## Density and volume per atom of crystals that contain palladium

The following table collects calculated density and volume per atom for 9 crystals that contain palladium. We obtain them with LDA in the unnamed code. The formula alone fixes the mean atomic mass, so this column does not depend on the calculations.

| crystal | structure | density (g/cm³) | mean atomic mass (u) | volume per atom (Å³) |
|---|---|---|---|---|
| PdIr3Si8 | Cmmm | 8.3 | 75.65 | 15.1 |
| Pd2SiGe | Cm | 8.8 | 78.39 | 14.8 |
| MnPd | CsCl type | 9.6 | 80.68 | 13.9 |
| PdAs2 | C2/c | 7.6 | 85.42 | 18.8 |
| Pd2Ru2SiGe | P-6m2 | 10.6 | 85.95 | 13.4 |
| ZnPd3 | P6_3/mmc | 11.5 | 96.16 | 13.8 |
| Pd2Te2SeS | P3m1 | 8.0 | 96.51 | 20.1 |
| ZnHgPd6 | P-6m2 | 12.9 | 113.06 | 14.6 |
| Pd2Pt2SiGe | P-6m2 | 13.8 | 117.29 | 14.1 |

When we move to crystals whose volume per atom is larger, the density mostly becomes lower. Compare Pd2Pt2SiGe with Pd2Ru2SiGe: the volume per atom is 14.1 Å³ for Pd2Pt2SiGe and 13.4 Å³ for Pd2Ru2SiGe, while the density is 13.8 g/cm³ and 10.6 g/cm³. So the crystal with the larger volume per atom here has the higher density. Heavier atoms explain the higher density of Pd2Pt2SiGe: their mean mass is 117.29 u, against 85.95 u in Pd2Ru2SiGe. This difference exceeds the effect of its larger volume per atom. Pd2SiGe and ZnHgPd6 have nearly the same volume per atom (14.8 Å³ and 14.6 Å³) but clearly different densities (8.8 g/cm³ and 12.9 g/cm³). Volumes from LDA usually come out slightly smaller than measured ones, which makes the densities slightly too high. These calculations leave open whether every crystal here can be made. Some of them exist only on paper.